None of the numbers below were measured. The formation energy, density and volume per atom of these 15 crystals that contain nitrogen were calculated with PBE in VASP. Volumes from PBE tend to be a little larger than measured, which makes the densities come out slightly low.

```
crystal      structure  formation energy (eV/atom)  density (g/cm³)  volume per atom (Å³)
Ga4In2As3N3         Cm                       -0.07             5.78                 18.57
MgZnIN             R3m                       -0.26             5.45                 17.56
Y3GaN4            P3m1                       -1.18             4.90                 16.62
Cd4IN6Cl            C2                        0.49             6.20                 15.53
ZrWN              P3m1                       -0.63            11.34                 14.12
GaInN2           P-6m2                        0.12             6.48                 13.62
LaTaN2O           Fmmm                       -1.95             9.09                 13.30
Zr3MoN4          P-6m2                       -1.26             7.64                 11.57
Sc3GaInN5           Cm                       -1.04             5.61                 11.53
ZrNbN2           P-3m1                       -1.38             7.70                 11.43
Al5Ga3N8            Cm                       -1.05             4.28                 11.05
TaW3CN3           P3m1                       -0.35            15.50                 10.53
HfW5N6           P-31m                       -0.40            15.61                 10.48
HfW3Mo2N6         C2/m                       -0.49            13.32                 10.45
Cr2WMoN4          P3m1                       -0.41             9.94                  9.19
```

There is no clear trend linking volume per atom and formation energy among these crystals.